For 9 crystals of three elements, band gap and effective hole mass were calculated with LDA in PySCF and are tabulated below. Prior to these runs, each structure was relaxed with r2SCAN. The mean atomic mass is taken from the formula rather than computed.

| crystal | structure | mean atomic mass (u) | band gap (eV) | hole mass (mₑ) |
|---|---|---|---|---|
| KPbBr3 | cubic perovskite | 97.20 | 1.38 | 0.13 |
| RbPbBr3 | cubic perovskite | 106.48 | 1.39 | 0.13 |
| Al3SbAs2 | I-4m2 | 58.76 | 1.12 | 0.20 |
| SrCa2Te3 | P-3m1 | 91.76 | 1.52 | 0.28 |
| KSnP | P6_3mc | 62.93 | 0.71 | 0.36 |
| AlAuS2 | P6_3/mmc | 72.02 | 1.51 | 0.60 |
| GaTlS2 | I4/mcm | 84.56 | 0.44 | 0.72 |
| LiAlS2 | P6_3/mmc | 24.51 | 1.81 | 0.73 |
| HfSiO4 | P-42_1m | 45.10 | 3.05 | 2.13 |

Broadly, a crystal with a larger effective hole mass has a lower mean atomic mass. An exception: GaTlS2 has the larger effective hole mass (0.72 mₑ against 0.20 mₑ for Al3SbAs2) but a higher mean atomic mass (84.56 u against 58.76 u). The effective hole mass of GaTlS2 (0.72 mₑ) is close to that of LiAlS2 (0.73 mₑ), while the mean atomic masses differ clearly (84.56 u and 24.51 u). Band gaps from LDA tend to fall below measured ones.